### Record of bulk modulus and formation energy for crystals of space group Cm that contain nitrogen

Runs in UPET with PET-MAD-S 1.6 gave the bulk modulus and formation energy of the 10 crystals of space group Cm that contain nitrogen listed in the table.

```
crystal     bulk modulus (GPa)  formation energy (eV/atom)
YSc2AlGaN5               185.0                      -1.508
YAlIn2N4                 138.2                      -0.807
In4SbP2N                  68.0                      -0.150
Ga5InN6                  179.7                      -0.550
AlGa5N6                  192.3                      -0.839
Ga3AsPN                   95.3                      -0.369
Zr4Hf4C3N5               209.3                      -1.692
InB5N6                   247.9                      -0.829
Al6As3P2N                 82.4                      -0.641
Ga6PN5                   160.5                      -0.503
```

The table showed a tendency for the bulk modulus to be lower in crystals whose formation energy was higher. One case ran the other way: Ga5InN6, with the higher formation energy (-0.550 eV/atom against -0.807 eV/atom for YAlIn2N4), had a bulk modulus of 179.7 GPa, higher than the 138.2 GPa of YAlIn2N4.